Results for crystals of three elements: band gap and effective hole mass

The following table contains 7 crystals of three elements. For each, the band gap and effective hole mass were computed with PBE+D3(BJ) in Quantum ESPRESSO.

| crystal | band gap (eV) | hole mass (mₑ) |
|---|---|---|
| Ga7InSe8 (P3m1) | 0.609 | 0.2 |
| Sn3SeS5 (P3m1) | 0.741 | 0.6 |
| SiGeN2 (P3m1) | 1.452 | 0.5 |
| LiInBr4 (Cmmm) | 1.479 | 1.2 |
| Br2Cl3F3 (Cm) | 1.661 | 3.5 |
| ZnSiN2 (R-3m) | 2.373 | 0.7 |
| Zn2BrCl3 (P3m1) | 3.222 | 0.8 |

The band gap ranges from 0.609 eV for Ga7InSe8 to 3.222 eV for Zn2BrCl3. In general, the band gap is larger where the effective hole mass is larger, with some exceptions. The tendency does not hold for LiInBr4 and ZnSiN2: with 1.2 mₑ the effective hole mass of LiInBr4 is larger than the 0.7 mₑ of ZnSiN2, while the band gap of LiInBr4, 1.479 eV, is smaller than that of ZnSiN2, 2.373 eV. Among the crystals in the table, 3 contain bromine. Their mean band gap is 2.121 eV, while that of the rest is 1.294 eV. Calculations with PBE+D3(BJ) commonly underestimate band gaps relative to measurement.